**Computed volume per atom and density of crystals of four elements**

Here we have 18 crystals of four elements. Their volume per atom and density were computed with PBEsol, using GPAW. Unlike the other columns, the mean atomic mass needs no calculation, since the formula fixes it.

| crystal | volume per atom (Å³) | mean atomic mass (u) | density (g/cm³) |
|---|---|---|---|
| SiGePb2O8 (Pmmm) | 11.489 | 54 | 7.75 |
| TiTaPtRu (Pmmm) | 15.257 | 131 | 14.28 |
| KNaAl2Ge2 (P4mm) | 23.476 | 44 | 3.08 |
| LiLaGeP2 (Pmmm) | 18.896 | 56 | 4.93 |
| AgAuPdSn (Pmn2_1) | 17.300 | 132 | 12.72 |
| K2GaInCl6 (Fm-3m) | 28.660 | 48 | 2.75 |
| CsScBrCl2 (P4/mmm) | 27.480 | 66 | 3.97 |
| Ba2CaWS6 (I4/m) | 24.328 | 69 | 4.72 |
| AlGa2SbAs2 (Pmn2_1) | 24.783 | 73 | 4.89 |
| HfTa2Nb2C5 (R-3m) | 11.220 | 79 | 11.64 |
| LiMgGa2Ge2 (P3m1) | 18.179 | 53 | 4.81 |
| SiGeSn2O8 (R3m) | 23.629 | 39 | 2.73 |
| Ti3Co3SiGe2 (P-6) | 13.091 | 55 | 6.96 |
| Zn4TeSe2S (P1) | 22.779 | 72 | 5.28 |
| TaRuCN (P3m1) | 10.335 | 77 | 12.37 |
| K2MgNiF6 (P4/mmm) | 12.754 | 28 | 3.58 |
| AlAuIr3B7 (Pm) | 10.539 | 73 | 11.51 |
| K2AuWF6 (Fm-3m) | 23.966 | 57 | 3.97 |

At one end of the volume per atom range we find K2GaInCl6 with 28.660 Å³, and at the other end TaRuCN with 10.335 Å³. The density and the volume per atom tend to move in opposite directions: where the density is higher, the volume per atom is mostly smaller.

Look at Zn4TeSe2S and K2MgNiF6 to see that the rule is not strict: Zn4TeSe2S has a higher density (5.28 g/cm³ against 3.58 g/cm³), but a larger volume per atom (22.779 Å³ against 12.754 Å³). Density depends on both mass and volume. For Zn4TeSe2S the larger volume per atom is outweighed by heavier atoms, 72 u on average compared with 28 u for K2MgNiF6, so Zn4TeSe2S ends up denser.